## Crystals that contain cadmium: minimum optical phonon frequency and longitudinal speed of sound

We calculated the minimum optical phonon frequency and longitudinal speed of sound of 7 crystals that contain cadmium. The method was PET-OMAD-S, and the program was UPET 0.3.1. The mean atomic mass in the table comes from the formula alone. No calculation was needed for it.

```
crystal            mean atomic mass (u)  min. optical phonon at Γ (cm⁻¹)  longitudinal speed of sound (km/s)
Mg2Cd2HgTe5 (R3m)                   111                             13.9                                3.10
Cd4Hg2Se5S (P3m1)                   106                             17.9                                3.33
MgCdTeSe (P4/mmm)                    86                             23.4                                4.09
MgZnCdSe3 (P3m1)                     73                             37.3                                3.97
ZnCd3SeS3 (R3m)                      72                             48.8                                4.18
CdZnS2 (R3m)                         60                             53.4                                4.62
BeCdSeS (Pmm2)                       58                             82.7                                4.74
```

Of all crystals listed, BeCdSeS has the highest longitudinal speed of sound (4.74 km/s). Mg2Cd2HgTe5 has the lowest longitudinal speed of sound (3.10 km/s). In this table, minimum optical phonon frequency and longitudinal speed of sound mostly rise together. A few crystals may depart from this. MgZnCdSe3 and MgCdTeSe run against this trend. MgZnCdSe3 has the higher minimum optical phonon frequency (37.3 cm⁻¹ against 23.4 cm⁻¹). Yet its longitudinal speed of sound is lower, at 3.97 km/s against 4.09 km/s.